Calculated longitudinal speed of sound, Young's modulus and volume per atom of crystals that contain gallium

The table below gives the longitudinal speed of sound, Young's modulus and volume per atom of 8 crystals that contain gallium, as calculated with r2SCAN in VASP.

```
crystal	structure	longitudinal speed of sound (km/s)	Young's modulus (GPa)	volume per atom (Å³)
Al3GaBiAs3	R3m	4.8	92.64	25.0
AlGaPN	Pmn2_1	7.4	168.48	15.2
ScGa3	Cu3Au type	4.7	108.36	17.0
Al3GaSbAs3	R3m	5.4	103.68	24.4
AlGa2N3	P3m1	8.3	297.22	11.1
GaInAs2	R3m	4.5	88.87	25.6
GaIn3H12	R-3m	4.7	57.08	15.6
CsGaCl3	cubic perovskite	3.9	42.24	27.2
```

- At the upper end of the range in volume per atom stands CsGaCl3, with 27.2 Å³. At the lower end stands AlGa2N3, with 11.1 Å³.
- Crystals with a higher longitudinal speed of sound tend, on the whole, to have a smaller volume per atom.
- Compare Al3GaSbAs3 and GaIn3H12: the longitudinal speed of sound is higher for Al3GaSbAs3 (5.4 km/s against 4.7 km/s), whereas the volume per atom of Al3GaSbAs3 is larger (24.4 Å³ against 15.6 Å³). This does not follow the tendency.
- Of the crystals listed, 3 contain arsenic. Their mean volume per atom is 25.0 Å³, compared with 17.2 Å³ for the others.